### Results for crystals that contain arsenic: mean nearest-neighbour distance and density

For 12 crystals that contain arsenic, mean nearest-neighbour distance and density were calculated with AM05 in VASP. The table sums up what came out. The average atomic mass needs no calculation of this kind, since the formula fixes it.

<table>
<tr><th>crystal</th><th>structure</th><th>mean nearest-neighbour distance (Å)</th><th>mean atomic mass (u)</th><th>density (g/cm³)</th></tr>
<tr><td>CdSnAs2</td><td>I-42d</td><td>2.63</td><td>95.24</td><td>5.600</td></tr>
<tr><td>Al5Sb4As</td><td>Cm</td><td>2.61</td><td>69.69</td><td>4.110</td></tr>
<tr><td>In2AsP</td><td>P3m1</td><td>2.58</td><td>83.88</td><td>5.175</td></tr>
<tr><td>Ga2SbAs</td><td>R3m</td><td>2.51</td><td>84.03</td><td>5.412</td></tr>
<tr><td>Ga2InAs3</td><td>I-4m2</td><td>2.49</td><td>79.84</td><td>5.397</td></tr>
<tr><td>GaAl3As4</td><td>P-43m</td><td>2.46</td><td>56.29</td><td>4.071</td></tr>
<tr><td>V2Fe2BiAs</td><td>P-4m2</td><td>2.43</td><td>82.91</td><td>9.168</td></tr>
<tr><td>Al3GaAs2P2</td><td>R3m</td><td>2.39</td><td>45.31</td><td>3.474</td></tr>
<tr><td>Cu3AsS4</td><td>P-43m</td><td>2.26</td><td>49.23</td><td>4.552</td></tr>
<tr><td>InBAs2</td><td>R3m</td><td>2.23</td><td>68.87</td><td>5.583</td></tr>
<tr><td>GaBAs2</td><td>R3m</td><td>2.17</td><td>57.59</td><td>5.313</td></tr>
<tr><td>B2AsN</td><td>R3m</td><td>1.71</td><td>27.64</td><td>4.747</td></tr>
</table>

The density is highest for V2Fe2BiAs, at 9.168 g/cm³, and lowest for Al3GaAs2P2, at 3.474 g/cm³. Sorting by mean atomic mass mostly sorts by density as well: crystals with a higher mean atomic mass generally show a higher density. The trend breaks for In2AsP and InBAs2. With 83.88 u against 68.87 u, the mean atomic mass of In2AsP is higher, while its density of 5.175 g/cm³ is lower than the 5.583 g/cm³ of InBAs2. For In2AsP, the larger volume per atom (26.92 Å³, versus 20.48 Å³ for InBAs2) is what makes it less dense, even though its atoms are heavier on average. Averaged over the 3 crystals that contain aluminium, the density is 3.885 g/cm³. The others average 5.661 g/cm³.